Outward shift of the neighbours, defect formation energy and maximum shift of a host atom, computed for point defects in crystals that contain tellurium

We calculated outward shift of the neighbours, defect formation energy and maximum shift of a host atom for 9 point defects in crystals that contain tellurium with PBEsol, using VASP, and put the results in the table below.

| crystal | crystal structure | defect | mean outward shift of neighbours (Å) | defect formation energy (eV) | max. shift of a host atom (Å) |
|---|---|---|---|---|---|
| Cd4TeSe2S | Pm | Te-on-Se antisite (site 2 of 2), −1% biaxial strain in the (001) plane, cell of 32 atoms | 0.1 | 0.5 | 0.1 |
| GeSb2Te4 | R-3m | Te-on-Sb antisite, cell of 28 atoms | 0.1 | 0.0 | 0.1 |
| SnPb3Te4 | Pm-3m | Pb-on-Sn antisite, cell of 32 atoms | 0.0 | −0.2 | 0.0 |
| GeSn4Te4Se | R3m | Sn vacancy (site 3 of 4), cell of 29 atoms | 0.0 | 0.8 | 0.2 |
| Sn4Te3SeS4 | Cm | Se-on-Sn antisite (next to 4 S, 1 Se and 1 Te), cell of 24 atoms | 0.0 | 1.7 | 0.1 |
| HgZnTe2 | R3m | Zn vacancy, +2.4% biaxial strain in the (0001) plane, cell of 27 atoms | −0.1 | 2.0 | 0.4 |
| Sn3Te2Se | P-3m1 | Sn vacancy (next to 6 Te), cell of 23 atoms | −0.1 | 0.8 | 0.2 |
| Cd6Te3Se2S | P3m1 | Se-on-Te antisite (site 3 of 3), cell of 36 atoms | −0.1 | −0.4 | 0.1 |
| Ge3SnTe4 | Cm | Te vacancy (site 2 of 3), cell of 23 atoms | −0.6 | 1.8 | 3.2 |

There's a general trend here: the higher the defect formation energy, the larger the maximum shift of a host atom, more or less. The Se-on-Sn antisite in Sn4Te3SeS4 and the Sn vacancy in GeSn4Te4Se don't follow the trend. The defect formation energy of the Se-on-Sn antisite in Sn4Te3SeS4 is 1.7 eV, that of the Sn vacancy in GeSn4Te4Se 0.8 eV, yet the Se-on-Sn antisite in Sn4Te3SeS4 has the smaller maximum shift of a host atom: 0.1 Å against 0.2 Å. The range of defect formation energy runs from −0.4 eV for the Se-on-Te antisite in Cd6Te3Se2S up to 2.0 eV for the Zn vacancy in HgZnTe2.